Calculated elastic constant C13, elastic constant C44, formation energy and density of crystals of four elements

The following 9 crystals of four elements are listed with their elastic constant C13, elastic constant C44, formation energy and density, as calculated with PET-OMat-S in the program UPET 0.3.1.

| crystal | structure | C13 (GPa) | C44 (GPa) | formation energy (eV/atom) | density (g/cm³) |
|---|---|---|---|---|---|
| HfTi3CrN5 | I4mm | 127.5 | 102.63 | -1.508 | 7.4 |
| BaZrPI | R3m | 28.8 | 19.34 | -1.081 | 5.4 |
| TaNbCN | P4/mmm | 148.8 | 95.16 | -0.771 | 11.2 |
| Sm2AgAuSb4 | P-4m2 | 49.9 | 33.35 | -0.682 | 9.0 |
| Cd6Te3Se2S | P3m1 | 26.5 | 12.19 | -0.520 | 5.3 |
| TaMn6Al3As3 | P-6m2 | 36.1 | 78.36 | -0.243 | 7.4 |
| WMo3Si4Ge4 | I4mm | 84.0 | 144.90 | -0.229 | 8.4 |
| Cr4AlGeC2 | P-6m2 | 123.3 | 98.72 | -0.164 | 6.2 |
| Fe4Ni2PdPt | P4/mmm | 125.1 | 112.28 | -0.106 | 10.6 |

As a rule, the crystals with the higher elastic constant C13 are also those whose density is higher. HfTi3CrN5 and Sm2AgAuSb4 go against this tendency. The elastic constant C13 of HfTi3CrN5 is higher (127.5 GPa against 49.9 GPa), while its density is lower: 7.4 g/cm³ against 9.0 g/cm³.